A table of density of states near the Fermi level, maximum atomic spin moment and degree of spin polarisation near the Fermi level for crystals that contain aluminium

Calculated density of states near the Fermi level, maximum atomic spin moment and degree of spin polarisation near the Fermi level are given for 12 crystals that contain aluminium, using WC as implemented in SIESTA. Crystal structures were relaxed beforehand with PBEsol.

```
crystal     structure  DOS within 0.2 eV of the Fermi level (states/eV per atom)  max. spin moment of an atom (μB)  degree of spin polarisation (%)
La2AlRuO6       Fm-3m                                                       0.39                               0.5                               31
AlNi3      Cu3Au type                                                       0.95                               0.2                               33
AlFe3           Fm-3m                                                       0.84                               2.3                               48
MnAlFeAs         P2_1                                                       0.58                               2.0                               59
AlCo2Cu2         Imm2                                                       0.65                               1.5                               40
La2AlFeO6       Fm-3m                                                       0.63                               3.2                               15
Ti4CrAlN2       P-6m2                                                       0.64                               2.4                                1
VAlCo2        Heusler                                                       0.52                               0.9                               85
CrAlCo2       Heusler                                                       0.96                               1.5                               99
Al3Co3Ni2        P4mm                                                       0.96                               1.2                               52
Al3Fe2         I4/mmm                                                       0.84                               0.2                               38
AlFe7          I4/mmm                                                       1.04                               2.3                                4
```

The highest density of states near the Fermi level in the table belongs to AlFe7 (1.04 states/eV per atom), the lowest to La2AlRuO6 (0.39 states/eV per atom). Across these crystals, degree of spin polarisation near the Fermi level does not follow density of states near the Fermi level in any evident way.